Crystals of four elements and their calculated Debye temperature, Young's modulus, formation energy and density

The following table covers 7 crystals of four elements. Their Debye temperature, Young's modulus, formation energy and density are not measured values but results of MACE-MPA-0 calculations that I carried out with MACE.

| crystal | elastic Debye temperature (K) | Young's modulus (GPa) | formation energy (eV/atom) | density (g/cm³) |
|---|---|---|---|---|
| TiTaWN3 (P-62m) | 378.6 | 201.56 | -0.899 | 12.0 |
| ThFe2SiC (Cmcm) | 364.5 | 166.11 | -0.530 | 9.0 |
| Ta2Mo2Si5Ge3 (Amm2) | 536.4 | 333.32 | -0.309 | 8.7 |
| AlNi12SiGe2 (I4/mmm) | 460.9 | 210.29 | -0.356 | 8.4 |
| Hf2Ti3CrN6 (P-6) | 496.3 | 230.80 | -1.216 | 7.9 |
| BaSrCd4As4 (P-3m1) | 226.3 | 64.02 | -0.639 | 5.9 |
| Mg2Zn3CdS6 (P31m) | 313.3 | 63.35 | -0.973 | 3.4 |

As a tendency, the Young's modulus and the Debye temperature rise together: the crystals whose Young's modulus is higher are mostly those whose Debye temperature is higher. BaSrCd4As4 does not fit this tendency: its Young's modulus is higher than that of Mg2Zn3CdS6 (64.02 GPa against 63.35 GPa), yet its Debye temperature is lower (226.3 K against 313.3 K). These calculations say nothing about whether every crystal listed can be made, and some exist only on paper.